Computed transverse speed of sound, Young's modulus, maximum zone-centre phonon frequency without LO shift and Poisson's ratio across crystals that contain strontium

This table contains 12 crystals that contain strontium and their transverse speed of sound, Young's modulus, maximum zone-centre phonon frequency without LO shift and Poisson's ratio, each calculated with HSE06 in the unnamed code.

```
crystal,structure,transverse speed of sound (km/s),Young's modulus (GPa),"max. phonon at Γ, no LO shift (cm⁻¹)",Poisson's ratio
Sr2NiCuSb2,P-6m2,2.2,73,205.41,0.278
Sr2NiCuAs2,P-6m2,2.6,94,223.37,0.264
SrCuPdGe2,I-4m2,2.3,97,199.53,0.301
Sr6SiGeO2,P4/mmm,3.1,98,384.44,0.178
SrCuAgGe2,I-4m2,2.4,100,214.68,0.261
SrIrAs,P6_3/mmc,2.1,100,244.45,0.317
SrCuAuGe2,I-4m2,2.3,106,222.14,0.271
Sr2NiCuP2,P-6m2,3.0,108,287.90,0.262
SrZnCuGe2,I-4m2,2.8,120,227.05,0.206
SrMnTeO6,P312,3.3,141,721.86,0.285
Sr2MnO3,Immm,3.5,156,526.76,0.232
SrPbO3,cubic perovskite,3.1,181,638.40,0.275
```

SrMnTeO6 shows the highest maximum zone-centre phonon frequency without LO shift, 721.86 cm⁻¹, while SrCuPdGe2 shows the lowest maximum zone-centre phonon frequency without LO shift, 199.53 cm⁻¹. The transverse speed of sound and the maximum zone-centre phonon frequency without LO shift generally rise together across the table. The tendency does not hold for SrCuAgGe2 and SrIrAs. The transverse speed of sound of SrCuAgGe2 is higher, 2.4 km/s against 2.1 km/s, but its maximum zone-centre phonon frequency without LO shift, 214.68 cm⁻¹, is lower than that of SrIrAs, 244.45 cm⁻¹. The mean maximum zone-centre phonon frequency without LO shift is 567.87 cm⁻¹ among the 4 crystals that contain oxygen and 228.07 cm⁻¹ among the others. Moving down the group in the series Sr2NiCuP2 287.90 cm⁻¹, Sr2NiCuAs2 223.37 cm⁻¹, Sr2NiCuSb2 205.41 cm⁻¹, the maximum zone-centre phonon frequency without LO shift drops at each step.